Elastic constant C44, maximum atomic spin moment, shear modulus and band gap of crystals of two elements from calculation

We calculated the elastic constant C44, maximum atomic spin moment, shear modulus and band gap of 8 crystals of two elements using r2SCAN+rVV10 as implemented in the unnamed code, and the results are collected in the following table.

```
crystal   structure  C44 (GPa)  max. spin moment of an atom (μB)  shear modulus (GPa)  band gap (eV)
Co3W     Cu3Au type        218                             0.475                  167          0.000
TiCo      CsCl type         93                             1.385                   91          0.000
CoCl2          R-3m          7                             2.602                   15          1.513
FeIr3    Cu3Au type        222                             3.246                  165          0.000
NiCl2          R-3m          7                             1.591                   18          2.210
FeCo3    Cu3Au type        141                             2.903                   72          0.000
FeCo      CsCl type        152                             3.078                  118          0.000
MnAl         P4/mmm        130                             2.746                   89          0.000
```

The elastic constant C44 and the shear modulus tend to increase together, so that crystals whose elastic constant C44 is higher mostly show a higher shear modulus. For FeCo3 and TiCo the tendency does not hold. With 141 GPa, the elastic constant C44 of FeCo3 is higher than the 93 GPa of TiCo, yet its shear modulus, 72 GPa, is lower than 91 GPa.